## Crystals of space group P2 that contain oxygen and their calculated band gaps

We computed the band gaps of 16 crystals of space group P2 that contain oxygen with PBE in SIESTA 5.4.2. The values are listed below. The geometries entering these calculations come from a prior relaxation with PBEsol. The column with the mean atomic mass contains no calculated values. These follow from the formula of each crystal.

| crystal | mean atomic mass (u) | band gap (eV) |
|---|---|---|
| Ti3GeO8 | 28.7 | 2.139 |
| SnSiO4 | 35.1 | 2.150 |
| TiGe3O8 | 32.8 | 2.632 |
| ScNb2InO8 | 39.5 | 3.221 |
| LaYNb2O8 | 45.1 | 3.322 |
| TiSi3Sn2O12 | 31.2 | 3.451 |
| LaYTaNbO8 | 52.5 | 3.478 |
| ScTa2AlO8 | 46.8 | 3.512 |
| LaScTa2O8 | 56.1 | 3.899 |
| LaYTa2O8 | 59.8 | 3.912 |
| LuYTa2O8 | 62.8 | 3.996 |
| YScTa2O8 | 52.0 | 4.129 |
| SiGeO4 | 27.5 | 4.230 |
| HfSiGeO6 | 41.7 | 4.333 |
| ZrSiO4 | 30.6 | 4.614 |
| HfSiO4 | 45.1 | 4.806 |

The largest band gap in the table belongs to HfSiO4, with 4.806 eV, and the smallest band gap to Ti3GeO8, with 2.139 eV. Knowing the mean atomic mass of a crystal in this set tells one little about its band gap. The mean atomic mass hardly distinguishes TiSi3Sn2O12 (31.2 u) from ZrSiO4 (30.6 u), but the band gap does: 3.451 eV against 4.614 eV.